Table of elastic constant C11, volume per atom, elastic constant C44 and transverse speed of sound: crystals of two elements

This entry records elastic constant C11, volume per atom, elastic constant C44 and transverse speed of sound for 9 crystals of two elements. None of the values are measured: each comes from a MACE-MPA-0 calculation in MACE 0.3.16.

| crystal | C11 (GPa) | volume per atom (Å³) | C44 (GPa) | transverse speed of sound (km/s) |
|---|---|---|---|---|
| NbAs2 (I4/mmm) | 284.28 | 16.9 | 72.09 | 3.34 |
| AlCu3 (Cu3Au type) | 156.31 | 12.5 | 87.58 | 2.54 |
| La3Al (Cu3Au type) | 61.83 | 30.9 | 27.63 | 2.00 |
| TiRu (CsCl type) | 418.40 | 14.6 | 82.26 | 3.46 |
| ZnTe (rock salt) | 80.14 | 23.9 | 20.69 | 1.82 |
| TiSi2 (P6_222) | 290.30 | 13.9 | 109.27 | 5.29 |
| ScAg (CsCl type) | 100.08 | 20.4 | 46.05 | 2.33 |
| V13Co3 (P4/mmm) | 293.78 | 12.8 | 60.86 | 3.04 |
| MgGa3 (Cu3Au type) | 60.50 | 18.7 | 10.95 | 1.44 |

The volume per atom is largest for La3Al (30.9 Å³) and smallest for AlCu3 (12.5 Å³). On the whole, crystals with a higher elastic constant C44 have a smaller volume per atom. The tendency is not without exceptions. La3Al goes against this: its elastic constant C44 is higher than that of MgGa3 (27.63 GPa against 10.95 GPa), yet its volume per atom is larger (30.9 Å³ against 18.7 Å³). Likewise for TiRu and V13Co3, where TiRu has the higher elastic constant C44 of the two at 82.26 GPa (against 60.86 GPa for V13Co3) but a volume per atom of 14.6 Å³, which is larger than the 12.8 Å³ found for V13Co3.